**Computed band gaps for crystals of space group R32 that contain silicon**

Calculations with PBE, carried out in CP2K, provide the band gaps of the 6 crystals of space group R32 that contain silicon listed below. Unlike the other columns, the mean atomic mass derives from the chemical formula alone.

| crystal | band gap (eV) | mean atomic mass (u) |
|---|---|---|
| MgSiO3 | 4.72 | 20 |
| Si5Sn | 0.00 | 43 |
| Ca2SiCO6 | 3.75 | 22 |
| Mg2SiCO6 | 4.22 | 18 |
| Cr3Mo3Si2 | 0.00 | 63 |
| SiPbO3 | 0.78 | 57 |

A tendency is apparent: where the mean atomic mass is higher, the band gap is usually smaller. This does not hold for MgSiO3 and Mg2SiCO6. The mean atomic mass is 20 u for MgSiO3 and 18 u for Mg2SiCO6, whereas the band gap is 4.72 eV for MgSiO3 and 4.22 eV for Mg2SiCO6, so that the band gap of MgSiO3 is larger.